## Table of minimum direct gap, ionisation energy and electron affinity, films that contain silicon

The table below lists the minimum direct gap, ionisation energy and electron affinity of 9 films that contain silicon, calculated with PBEsol in SIESTA. The crystal structures were relaxed beforehand with PBE.

| crystal | crystal structure | film | minimum direct gap (eV) | ionisation energy (eV) | electron affinity (eV) |
|---|---|---|---|---|---|
| SiO2(110) | C222_1 | 4.4 Å | 5.432 | 8.4 | 3.0 |
| Sc2Si2O7(110) | C2/m | 10.3 Å | 4.074 | 7.1 | 3.1 |
| MgSiO3(11-20) | R3c | 9.8 Å | 3.299 | 6.4 | 3.1 |
| MgSiP2(010) | Pna2_1 | 12.1 Å | 1.762 | 5.5 | 3.8 |
| SiGeSn(010) | Cm | 6.3 Å, H-capped | 1.557 | 4.7 | 3.3 |
| Si2Ge(11-20) | P3m1 | 5.9 Å, H-capped | 1.481 | 4.7 | 3.2 |
| SiGe3(11-20) | R3m | 8.0 Å, H-capped | 1.260 | 4.4 | 3.3 |
| SiGe(010) | Imm2 | 11.9 Å, H-capped | 1.051 | 4.4 | 3.4 |
| ZrSiC2(11-20) | R3m | 8.3 Å | 0.764 | 3.4 | 2.7 |

SiO2(110) shows the highest ionisation energy, 8.4 eV, whereas ZrSiC2(11-20) shows the lowest, 3.4 eV. There is a general tendency for the minimum direct gap to be larger in crystals whose ionisation energy is higher.